The values below are calculated, not measured. They give the outward shift of the neighbours and maximum shift of a host atom of 7 point defects in crystals that contain indium, from PBE runs in the unnamed code.

| crystal | crystal structure | defect | mean outward shift of neighbours (Å) | max. shift of a host atom (Å) |
|---|---|---|---|---|
| In2SeS | – | In-on-Se antisite, sheet, cell of 36 atoms | −0.25 | 0.366 |
| In5AsP4 | R3m | P vacancy (site 4 of 4), cell of 29 atoms | −0.23 | 0.355 |
| In4Sb3As | P-43m | As-on-Sb antisite, cell of 32 atoms | −0.14 | 0.138 |
| Al3GaIn2P6 | Cm | Al vacancy (site 1 of 2), cell of 35 atoms | −0.02 | 0.304 |
| InBTeF4 | F-43m | Te-on-In antisite, cell of 28 atoms | −0.01 | 0.076 |
| InAs | Imm2 | In-on-As antisite, +2.25% biaxial strain in the (110) plane, cell of 32 atoms | 0.11 | 0.128 |
| AlGa2In3Te4S4 | Pm | Te vacancy (next to 2 Al, 1 Ga and 1 In), cell of 27 atoms | 0.26 | 1.436 |

No clear pattern connects the maximum shift of a host atom with the outward shift of the neighbours in this table. The maximum shift of a host atom is largest for the Te vacancy in AlGa2In3Te4S4 (1.436 Å) and smallest for the Te-on-In antisite in InBTeF4 (0.076 Å).